How crystals of space group I4/mmm compare in lattice parameter a, Fermi velocity, density of states near the Fermi level and density

For 12 crystals of space group I4/mmm, we calculated the lattice parameter a, Fermi velocity, density of states near the Fermi level and density. The calculations used optB88-vdW and were carried out in VASP.

| crystal | a (Å) | mean Fermi velocity (×10⁵ m/s) | DOS within 0.2 eV of the Fermi level (states/eV per atom) | density (g/cm³) |
|---|---|---|---|---|
| NiCu2 | 2.537 | 4.5 | 0.7 | 9.0 |
| Pt2Rh | 2.776 | 3.4 | 2.0 | 18.0 |
| PdPt2 | 2.807 | 3.2 | 2.0 | 17.7 |
| AuPt2 | 2.842 | 3.4 | 1.3 | 19.7 |
| Co | 2.885 | 3.4 | 1.3 | 9.0 |
| Ti2Ag | 2.909 | 3.0 | 0.8 | 6.6 |
| Cr2Al | 2.939 | 2.8 | 0.9 | 5.8 |
| Ni | 2.942 | 3.2 | 1.4 | 8.9 |
| Cu2Pd | 2.982 | 8.7 | 0.3 | 9.9 |
| Hf2Ag | 3.207 | 4.6 | 0.4 | 12.6 |
| AlAu2 | 3.375 | 11.7 | 0.2 | 13.8 |
| NbGe2 | 3.411 | 6.6 | 0.3 | 7.9 |

As a rule, the Fermi velocity is lower where the density of states near the Fermi level is higher. The tendency does not hold for Pt2Rh and Cr2Al. Of the two, Pt2Rh has the higher density of states near the Fermi level, at 2.0 states/eV per atom compared with 0.9 states/eV per atom. But its Fermi velocity of 3.4 ×10⁵ m/s is higher than the 2.8 ×10⁵ m/s of Cr2Al. The tendency also breaks down for AuPt2 and Ti2Ag. With 1.3 states/eV per atom, AuPt2 has a higher density of states near the Fermi level than Ti2Ag, which has 0.8 states/eV per atom. Even so, the Fermi velocity of AuPt2 is higher, at 3.4 ×10⁵ m/s versus 3.0 ×10⁵ m/s. The Fermi velocity is highest for AlAu2 (11.7 ×10⁵ m/s) and lowest for Cr2Al (2.8 ×10⁵ m/s).